The table below lists the degree of spin polarisation near the Fermi level and density of 15 crystals that contain cobalt. All values were calculated with PBEsol in the unnamed plane-wave code.

\begin{tabular}{lrrr}
\hline
crystal & structure & degree of spin polarisation (\%) & density (g/cm³) \\
\hline
MnCo2Si & Heusler & 98 & 7.762 \\
Ba2VCoO6 & Pmm2 & 55 & 6.508 \\
CoAu2Pd3Sn2 & Pmm2 & 38 & 13.064 \\
La2CoCuO6 & R-3 & 93 & 7.365 \\
CoRh & Amm2 & 14 & 11.091 \\
MnCoNi6 & R-3m & 37 & 9.026 \\
Al2Co6C & P4/mmm & 65 & 7.482 \\
CoCu & WC type & 66 & 9.332 \\
CoSi & CsCl type & 54 & 6.928 \\
Co3BN3 & P4/mmm & 3 & 6.520 \\
Al2CoNi5 & I4/mmm & 60 & 7.727 \\
CoNiPd2 & Pmm2 & 72 & 10.819 \\
CoNiCu & P3m1 & 67 & 9.386 \\
Al2CoIr & P4/mmm & 20 & 10.256 \\
FeCo2 & Cmcm & 38 & 9.015 \\
\hline
\end{tabular}

The degree of spin polarisation near the Fermi level does not follow the density in any clear way across this set. Ba2VCoO6 and Co3BN3 have nearly the same density (6.508 g/cm³ and 6.520 g/cm³), yet their values of degree of spin polarisation near the Fermi level differ clearly: 55 % and 3 %.